For 7 crystals of space group P-42_1m, mean nearest-neighbour distance and density were computed using LDA in GPAW 26.7.0, and the results are collected below. The mean atomic mass is not a calculated result. It follows directly from the formula.

| crystal | mean nearest-neighbour distance (Å) | density (g/cm³) | mean atomic mass (u) |
|---|---|---|---|
| SiGeO4 | 1.7890 | 5.4 | 27.45 |
| TiNbO4 | 1.9673 | 5.3 | 34.13 |
| SnSiO4 | 1.8251 | 6.1 | 35.13 |
| WSiO4 | 1.7951 | 8.4 | 45.99 |
| HfTiO4 | 1.9572 | 7.2 | 48.39 |
| NaAg2PS4 | 2.2334 | 3.9 | 49.74 |
| BaSe3 | 2.6158 | 6.0 | 93.56 |

The mean nearest-neighbour distance ranges from 1.7890 Å for SiGeO4 to 2.6158 Å for BaSe3. Crystals with a larger mean nearest-neighbour distance mostly have a higher mean atomic mass as well, though not in every case. TiNbO4 and WSiO4 go against this: TiNbO4 has the larger mean nearest-neighbour distance (1.9673 Å against 1.7951 Å), yet its mean atomic mass is lower, 34.13 u against 45.99 u.